Density of states near the Fermi level and work function for a set of films with (010) faces

For 20 films with (010) faces, we calculated the density of states near the Fermi level and work function with PBE, using CP2K 2026.2. The results are collected in the table below.

```json
[
  {"crystal": "ZrTi2N3(010)", "crystal structure": "Immm", "film": "6.6 Å", "DOS within 0.2 eV of the Fermi level (states/eV per atom)": 0.416, "work function (eV)": 2.7},
  {"crystal": "Ba5SrAl4Si4(010)", "crystal structure": "–", "film": "10 Å, Sr at the surface", "DOS within 0.2 eV of the Fermi level (states/eV per atom)": 0.623, "work function (eV)": 2.7},
  {"crystal": "Ti2Si2GeC(010)", "crystal structure": "–", "film": "9 Å, C at the surface", "DOS within 0.2 eV of the Fermi level (states/eV per atom)": 0.529, "work function (eV)": 3.2},
  {"crystal": "TiTaGe2(010)", "crystal structure": "Amm2", "film": "6.1 Å", "DOS within 0.2 eV of the Fermi level (states/eV per atom)": 0.920, "work function (eV)": 3.7},
  {"crystal": "W2Mo(010)", "crystal structure": "Cmmm", "film": "9.5 Å", "DOS within 0.2 eV of the Fermi level (states/eV per atom)": 0.979, "work function (eV)": 3.8},
  {"crystal": "CoNiSi2(010)", "crystal structure": "Pmc2_1", "film": "11.6 Å", "DOS within 0.2 eV of the Fermi level (states/eV per atom)": 0.508, "work function (eV)": 4.0},
  {"crystal": "Hf2TiNi3(010)", "crystal structure": "–", "film": "15 Å, Ti at the surface", "DOS within 0.2 eV of the Fermi level (states/eV per atom)": 0.885, "work function (eV)": 4.0},
  {"crystal": "HfV3(010)", "crystal structure": "Cmmm", "film": "9.2 Å", "DOS within 0.2 eV of the Fermi level (states/eV per atom)": 1.591, "work function (eV)": 4.2},
  {"crystal": "Nb3W3S2O10(010)", "crystal structure": "–", "film": "11 Å, S at the surface", "DOS within 0.2 eV of the Fermi level (states/eV per atom)": 0.494, "work function (eV)": 4.2},
  {"crystal": "CoNiGe2(010)", "crystal structure": "Pmc2_1", "film": "5.9 Å", "DOS within 0.2 eV of the Fermi level (states/eV per atom)": 0.484, "work function (eV)": 4.4},
  {"crystal": "W3Si5Ge(010)", "crystal structure": "Fmm2", "film": "20.7 Å", "DOS within 0.2 eV of the Fermi level (states/eV per atom)": 0.376, "work function (eV)": 4.5},
  {"crystal": "VW2N3(010)", "crystal structure": "Amm2", "film": "7.1 Å", "DOS within 0.2 eV of the Fermi level (states/eV per atom)": 0.488, "work function (eV)": 4.5},
  {"crystal": "W3MoSi8(010)", "crystal structure": "Immm", "film": "3.9 Å", "DOS within 0.2 eV of the Fermi level (states/eV per atom)": 1.107, "work function (eV)": 4.6},
  {"crystal": "NiSb2(010)", "crystal structure": "Pnnm", "film": "9.6 Å", "DOS within 0.2 eV of the Fermi level (states/eV per atom)": 0.541, "work function (eV)": 4.6},
  {"crystal": "TiGe2(010)", "crystal structure": "Fddd", "film": "6.4 Å", "DOS within 0.2 eV of the Fermi level (states/eV per atom)": 0.508, "work function (eV)": 4.7},
  {"crystal": "TaWMo(010)", "crystal structure": "Fmm2", "film": "11.5 Å", "DOS within 0.2 eV of the Fermi level (states/eV per atom)": 0.717, "work function (eV)": 4.7},
  {"crystal": "PtIrSiGe(010)", "crystal structure": "P2_1/m", "film": "5.5 Å", "DOS within 0.2 eV of the Fermi level (states/eV per atom)": 0.503, "work function (eV)": 4.8},
  {"crystal": "TiIrSi2(010)", "crystal structure": "–", "film": "9 Å, Si at the surface", "DOS within 0.2 eV of the Fermi level (states/eV per atom)": 0.703, "work function (eV)": 4.8},
  {"crystal": "Ta3Nb(010)", "crystal structure": "Cmmm", "film": "7.1 Å", "DOS within 0.2 eV of the Fermi level (states/eV per atom)": 1.358, "work function (eV)": 4.9},
  {"crystal": "HfWO4(010)", "crystal structure": "Pmn2_1", "film": "9.8 Å", "DOS within 0.2 eV of the Fermi level (states/eV per atom)": 0.351, "work function (eV)": 5.2}
]
```

Sorting by the work function does not put the density of states near the Fermi level in any recognisable order here.